**Calculated electron affinity and minimum direct gap for films with (11-20) faces that contain chlorine**

The table listed the electron affinity and minimum direct gap of 7 films with (11-20) faces that contain chlorine, calculated with PBE in VASP. Structural relaxation had been carried out earlier with a different method, PBEsol.

| crystal | crystal structure | film | electron affinity (eV) | minimum direct gap (eV) |
|---|---|---|---|---|
| Cd2PCl(11-20) | – | 9 Å, P at the surface | 4.356 | 0.952 |
| Cs2BrCl(11-20) | R-3m | 7.5 Å | 1.484 | 3.730 |
| Na2HCl(11-20) | R-3m | 5.6 Å | 1.556 | 3.044 |
| Cd2AsCl(11-20) | R3m | 8.8 Å | 4.273 | 0.898 |
| Tl2BrCl(11-20) | R-3m | 9.1 Å | 2.519 | 2.956 |
| Cd4BiPCl2(11-20) | – | 9 Å, Bi at the surface | 3.979 | 0.718 |
| Li4PCl(11-20) | R-3m | 4.2 Å | 2.196 | 1.643 |

The minimum direct gap ranged from 0.718 eV for Cd4BiPCl2(11-20) to 3.730 eV for Cs2BrCl(11-20). The crystals with the larger minimum direct gap generally had the smaller electron affinity. An exception was Cd2PCl(11-20): its minimum direct gap of 0.952 eV was larger than the 0.718 eV of Cd4BiPCl2(11-20), yet its electron affinity, 4.356 eV, was larger than that of Cd4BiPCl2(11-20), 3.979 eV. The 3 crystals that contain cadmium had a mean minimum direct gap of 0.856 eV, the others a mean of 2.843 eV.